Gap between filled and empty levels and substitution energy of strontium-doped crystals that contain oxygen

PBEsol calculations in Quantum ESPRESSO supply the gap between filled and empty levels and substitution energy for the 7 strontium-doped crystals that contain oxygen of this table.

```
crystal,crystal structure,defect,gap between filled and empty levels (eV),substitution energy (eV)
Ba4Ta2O9,P6_3/m,"Sr-doped, cell of 30 atoms",4.194,-0.68
Ba2ZrTiO6,Fm-3m,"Sr-doped, cell of 40 atoms",2.379,0.04
BaSnO3,cubic perovskite,"Sr-doped, cell of 35 atoms",0.768,0.11
BaZrO3,cubic perovskite,"Sr-doped, cell of 40 atoms",3.178,0.25
Ba2ZrPbO6,Fm-3m,"Sr-doped, cell of 40 atoms",2.320,0.34
LaYAl2O6,Imm2,"Sr-doped, cell of 40 atoms",0.000,3.67
La2O3,P-3m1,"Sr-doped, cell of 30 atoms",0.000,3.68
```

The 3 crystals that contain zirconium have a mean gap between filled and empty levels of 2.626 eV. The others average 1.240 eV. The gap between filled and empty levels mostly falls as the substitution energy rises across the table. Sr-doped BaZrO3 has a higher substitution energy than Sr-doped Ba2ZrTiO6 (0.25 eV against 0.04 eV). Its gap between filled and empty levels, at 3.178 eV, is nevertheless larger than the 2.379 eV of Sr-doped Ba2ZrTiO6.